Below are 10 crystals that contain aluminium with their Young's modulus, density, bulk modulus and formation energy, as calculated using UPET 0.3.1 with PET-OMat-S.

| crystal | structure | Young's modulus (GPa) | density (g/cm³) | bulk modulus (GPa) | formation energy (eV/atom) |
|---|---|---|---|---|---|
| ScAlN2 | P-4m2 | 165.54 | 3.30 | 157.2 | -1.453 |
| Al4AsP3 | P-43m | 113.37 | 2.66 | 78.8 | -0.587 |
| HfAlPd | half-Heusler | 28.99 | 8.70 | 107.7 | -0.532 |
| Al4In4P3N5 | Pm | 135.07 | 4.55 | 105.1 | -0.390 |
| TiTa2Al9 | Fmmm | 204.07 | 5.66 | 122.6 | -0.348 |
| AlGa7Au4 | Amm2 | 50.74 | 9.18 | 74.0 | -0.266 |
| Al3Cu2Ru5 | P2/m | 216.72 | 8.90 | 199.2 | -0.189 |
| AlIn4AuAs5P | Cm | 51.34 | 5.53 | 54.8 | -0.160 |
| SrZrAl8 | C2/m | 74.22 | 3.25 | 64.4 | -0.143 |
| Al2GaIn | Pm | 26.22 | 4.90 | 50.1 | 0.116 |

- Crystals with a higher Young's modulus mostly have a higher bulk modulus as well, though not in every case.
- Compare SrZrAl8 with HfAlPd. The Young's modulus of SrZrAl8 is higher (74.22 GPa against 28.99 GPa), yet its bulk modulus (64.4 GPa) is lower than that of HfAlPd (107.7 GPa).
- Averaged over the 3 crystals that contain indium, the bulk modulus is 70.0 GPa, against 114.8 GPa for the rest.